Listed below are the mean nearest-neighbour distance and density of 8 crystals that contain aluminium. The values were calculated with Quantum ESPRESSO at the BLYP level. Unlike the other quantities, the mean atomic mass is fixed by the chemical formula and requires no calculation.

\begin{tabular}{lrrr}
\hline
crystal & mean nearest-neighbour distance (Å) & density (g/cm³) & mean atomic mass (u) \\
\hline
InAlN2 (R3m) & 1.9819 & 5.169 & 42.45 \\
YAl3O6 (R3) & 1.9319 & 4.329 & 26.58 \\
AlGaCu2O4 (P-3m1) & 1.9205 & 5.336 & 35.97 \\
Ta3AlC4 (Cmmm) & 2.2259 & 11.425 & 77.23 \\
AlC (P6\_3/mmc) & 2.0227 & 2.684 & 19.50 \\
Al2AsP (R3m) & 2.4382 & 2.890 & 39.96 \\
AlNi (CsCl type) & 2.5310 & 5.699 & 42.84 \\
Al2O3 (R-3c) & 1.8869 & 3.774 & 20.39 \\
\hline
\end{tabular}

As a general tendency, crystals whose density is higher also have a higher mean atomic mass. An exception is provided by YAl3O6 and Al2AsP: YAl3O6 has the higher density (4.329 g/cm³ against 2.890 g/cm³), yet its mean atomic mass is lower (26.58 u against 39.96 u). The lower density of Al2AsP compared with YAl3O6, despite its heavier atoms, is accounted for by its volume per atom, which is 22.965 Å³ against 10.197 Å³.